## How crystals that contain zinc compare in elastic constant C13, mean nearest-neighbour distance and elastic constant C12

Here we compare 20 crystals that contain zinc by their elastic constant C13, mean nearest-neighbour distance and elastic constant C12. Every value comes from a Stillinger-Weber calculation in LAMMPS.

| crystal | C13 (GPa) | mean nearest-neighbour distance (Å) | C12 (GPa) |
|---|---|---|---|
| Zn3Te2Se (P6_3mc) | 45.34 | 2.5470 | 55 |
| Zn2CdSe3 (P3m1) | 36.57 | 2.4756 | 45 |
| Zn4HgS5 (I-4m2) | 62.92 | 2.3657 | 55 |
| Zn5CdSe3S3 (P3m1) | 49.27 | 2.4070 | 50 |
| ZnHgSe2 (P-4m2) | 44.12 | 2.5108 | 36 |
| Zn3CdTe4 (P3m1) | 32.90 | 2.6556 | 38 |
| Zn2HgS3 (P6_3mc) | 64.36 | 2.3658 | 67 |
| Zn7Se3S4 (R3m) | 60.16 | 2.3746 | 63 |
| Zn2HgS3 (I-4m2) | 62.00 | 2.3820 | 53 |
| Zn4Hg4SeS7 (P3m1) | 57.96 | 2.4212 | 62 |
| ZnHg4Se5 (R3m) | 37.46 | 2.5719 | 43 |
| ZnHg2Se3 (I-4m2) | 43.59 | 2.5519 | 35 |
| ZnTe (wurtzite) | 35.94 | 2.6418 | 38 |
| ZnCd7Se8 (P3m1) | 30.83 | 2.5827 | 36 |
| Zn4TeSeS2 (P-4m2) | 70.32 | 2.4264 | 59 |
| ZnCd2Te3 (I-4m2) | 34.35 | 2.7301 | 27 |
| Zn3HgS4 (P3m1) | 63.54 | 2.3571 | 64 |
| ZnCd3Te4 (P3m1) | 29.00 | 2.7360 | 34 |
| ZnHg4Te4Se (R3m) | 32.67 | 2.6985 | 37 |
| ZnS (R3m) | 63.49 | 2.3407 | 65 |

Where the mean nearest-neighbour distance is larger, the elastic constant C12 tends to be lower. With a mean nearest-neighbour distance of 2.6556 Å, Zn3CdTe4 outranks ZnHg2Se3 at 2.5519 Å. Its elastic constant C12, however, comes out higher: 38 GPa for Zn3CdTe4 against 35 GPa for ZnHg2Se3. Between ZnCd2Te3, at 27 GPa, and Zn2HgS3 (P6_3mc), at 67 GPa, lie the elastic constants C12 of all the other crystals. On average, the elastic constant C12 comes to 60 GPa for the 9 crystals that contain sulfur and to 39 GPa for the rest. Zn3Te2Se and ZnHg2Se3 have nearly the same mean nearest-neighbour distance, 2.5470 Å and 2.5519 Å, but clearly different elastic constants C12, 55 GPa and 35 GPa.